# Crystals that contain gallium: minimum direct gaps

For this table we took 6 crystals that contain gallium and ran LDA calculations in GPAW 26.7.0 to get their minimum direct gaps. The structures we used had already been relaxed with PBEsol, a different method from the one used here. The mean atomic mass was simply worked out from each formula and was not part of the calculated results.

```
crystal    structure  minimum direct gap (eV)  mean atomic mass (u)
GaInCdTe4        I-4                    0.823                 115.3
AlGa5P6           Pm                    1.492                  46.8
Al5GaN6         P3m1                    3.615                  24.1
AlGa4BP6          Cm                    0.603                  41.9
Sc2GaN3        P-3m1                    1.928                  33.6
AlGa2N3           Cm                    2.711                  34.7
```

As a tendency rather than a strict rule, the crystals with the higher mean atomic masses had the smaller minimum direct gaps. One exception was GaInCdTe4 against AlGa4BP6. GaInCdTe4 had the higher mean atomic mass (115.3 u against 41.9 u), yet its minimum direct gap was larger, 0.823 eV against 0.603 eV. Al5GaN6 stood out with the largest minimum direct gap of the set, 3.615 eV, and AlGa4BP6 with the smallest minimum direct gap, 0.603 eV. When we split the table, the 3 crystals that contain nitrogen averaged a minimum direct gap of 2.751 eV and the rest one of 0.973 eV.